# Tabulated band gaps for crystals that contain barium

For 7 crystals that contain barium, the band gaps were computed with ABINIT using G0W0@PBE. The values are collected in the table below. Geometries were taken from an earlier relaxation with PBE. The mean atomic mass is not a calculated result. It follows directly from the chemical formula.

```
crystal                    band gap (eV)  mean atomic mass (u)
BaTiO3 (P4mm)                        3.3                 46.64
BaTiO3 (cubic perovskite)            2.9                 46.64
BaS2 (C2/c)                          3.2                 67.15
BaCl2 (fluorite)                     7.7                 69.41
Ba2NF (P-3m1)                        2.2                 76.92
BaMg2Sb2 (P-3m1)                     1.4                 85.89
BaMg2Bi2 (P-3m1)                     1.0                120.78
```

The largest band gap in the table, 7.7 eV, belongs to BaCl2, whereas BaMg2Bi2 has the smallest, 1.0 eV. The table shows a general tendency for the mean atomic mass to decrease with increasing band gap, even if individual crystals depart from it. The tendency is not without exceptions. Thus BaCl2 has a larger band gap than BaTiO3 (cubic perovskite) (7.7 eV against 2.9 eV), yet its mean atomic mass is higher: 69.41 u compared with 46.64 u.